The following table gives the band gaps of 8 crystals that contain aluminium. The values are results of LDA calculations carried out in Quantum ESPRESSO 7.5. Before these calculations, all structures were relaxed with rev-vdW-DF2. The column of mean atomic mass derives from the formula alone, not from the calculations.

| crystal | band gap (eV) | mean atomic mass (u) |
|---|---|---|
| AlPd3Pb2Br2 (Imm2) | 0.0 | 115 |
| AlBP2 (Pmma) | 0.0 | 25 |
| Al3B3PN5 (P3m1) | 0.3 | 18 |
| AlB5P6 (Pm) | 0.4 | 22 |
| NbAlTe4 (I222) | 0.4 | 105 |
| AlB5N6 (Pm) | 1.9 | 14 |
| AlBN2 (Pmma) | 2.3 | 16 |
| AlBN2 (C2/m) | 2.9 | 16 |

Sorting the table by band gap shows the mean atomic mass decreasing for the most part. NbAlTe4 and Al3B3PN5 do not fit the pattern. With 0.4 eV, NbAlTe4 has a larger band gap than Al3B3PN5 with 0.3 eV, yet the mean atomic mass of NbAlTe4 (105 u) is higher than that of Al3B3PN5 (18 u). A mean band gap of 1.8 eV is found for the 4 crystals that contain nitrogen, and of 0.2 eV for the rest.

The band gaps from LDA are usually lower than measured values.